Below are r2SCAN results for 9 crystals that contain silicon. The calculations were run in the unnamed plane-wave code and give the formation energy and density of each crystal.

```
crystal           formation energy (eV/atom)  density (g/cm³)
NiPdSi2 (P2_1/m)                     −0.4723             6.86
TiSiN2O (Cc)                         −1.8929             2.84
ZrSi2 (fluorite)                      0.2455             3.94
SiGe5N8 (Pm)                         −0.3397             4.98
SnSiO4 (Pc)                          −2.2106             3.54
Si4Ge5Sn (I-4m2)                      0.0520             4.36
Nb2Si3C5 (Imm2)                       0.0661             4.61
Si2Ge3C7 (Cm)                         0.6592             4.28
SiGeO4 (I4_1md)                      −2.3233             5.34
```

The data give no sign of a systematic connection between formation energy and density. Splitting the table helps here. The 3 crystals that contain oxygen average −2.1423 eV/atom in formation energy, and the rest average 0.0351 eV/atom.